### Table of densities of states near the Fermi level for crystals that contain carbon

GPAW calculations at the WC level gave the densities of states near the Fermi level of the 8 crystals that contain carbon listed here. All calculations use structures relaxed earlier with PBEsol. No calculation enters the mean atomic mass, which follows from the formula.

| crystal | structure | DOS within 0.2 eV of the Fermi level (states/eV per atom) | mean atomic mass (u) |
|---|---|---|---|
| Sn9C | Cm | 0.15 | 108 |
| Ti2SnC | P6_3/mmc | 0.45 | 57 |
| LuNi2B2C | I4/mmm | 0.49 | 54 |
| NbMoCN | C2 | 0.17 | 54 |
| Ni4BC | I422 | 0.54 | 43 |
| Si5GeC2 | Cm | 0.26 | 30 |
| Si5C | Imm2 | 0.07 | 25 |
| CsB3C5 | Amm2 | 0.19 | 25 |

The density of states near the Fermi level does not follow the mean atomic mass in any clear way here. Averaged over the 3 crystals that contain boron, the density of states near the Fermi level is 0.41 states/eV per atom. The remaining crystals average 0.22 states/eV per atom.